## Volume per atom and shear modulus of crystals of two elements

The table lists the volume per atom and shear modulus of 20 crystals of two elements, as calculated with PBEsol+D3 in SIESTA.

```
crystal	structure	volume per atom (Å³)	shear modulus (GPa)
ZnS	wurtzite	18.74	30.9
Li2S	P6_3/mmc	15.09	24.7
MgI2	CdI2 type	33.18	12.9
InSb	zinc blende	34.49	20.5
MgTe	NiAs type	25.78	24.5
ZnS	zinc blende	19.14	39.0
Li2S	Pnma	13.66	30.8
BP	zinc blende	11.68	159.4
MgCl2	CdI2 type	21.68	15.3
Li2S	antifluorite	14.84	35.5
MgO	zinc blende	12.09	39.5
InSe	P6_3/mmc	29.05	15.4
InTe	P6_3/mmc	34.85	15.7
ZnO	rock salt	9.40	88.7
CdO	zinc blende	16.22	15.8
InAs	zinc blende	28.04	25.4
ZnO	wurtzite	11.66	42.4
AlN	NiAs type	8.45	194.0
AlN	rock salt	8.25	244.5
KH	rock salt	21.58	10.9
```

A tendency can be seen for the volume per atom to be smaller in crystals whose shear modulus is higher. InSb and KH go against this. Although the shear modulus of InSb (20.5 GPa) is higher than that of KH (10.9 GPa), a larger volume per atom is obtained for InSb: 34.49 Å³ against 21.58 Å³. The shear modulus of AlN (rock salt), 244.5 GPa, is the highest value in the table. At the other end, 10.9 GPa is obtained for KH. Although the shear modulus is nearly the same for Li2S (P6_3/mmc) (24.7 GPa) and MgTe (24.5 GPa), their volume per atom is not: 15.09 Å³ for Li2S (P6_3/mmc), 25.78 Å³ for MgTe.